**Elemental crystals: calculated volume per atom and density**

For 14 elemental crystals, the volume per atom and density were computed with r2SCAN. The program used was VASP. The table summarises the results.

```
crystal        volume per atom (Å³)  density (g/cm³)
Mg (hcp)                      22.44              1.8
Cu (Pm-3m)                    13.35              7.9
Cd (Cmme)                     22.03              8.5
Ge (Cmcm)                     18.67              6.5
Al (Cmcm)                     16.68              2.7
Mg (Pm-3m)                    26.72              1.5
Be (I4/mmm)                    7.86              1.9
In (diamond)                  36.56              5.2
B (Pm-3n)                      6.06              3.0
C (bcc)                        6.81              2.9
Pb (fcc)                      31.16             11.0
Sr (P6_3/mmc)                 57.23              2.5
Ti (bcc)                      17.28              4.6
Si (R-3)                      18.12              2.6
```

The volume per atom ranges from 6.06 Å³ for B to 57.23 Å³ for Sr. The density does not follow the volume per atom in any clear way here. The density of a crystal is its mean atomic mass divided by its volume per atom. With the mass in u and the volume in Å³, multiplying the result by 1.6605 gives the density in g/cm³. For Mg (hcp) the volume per atom is 22.44 Å³ and for Cd it is 22.03 Å³, almost the same value. The density, on the other hand, is 1.8 g/cm³ for Mg (hcp) and 8.5 g/cm³ for Cd.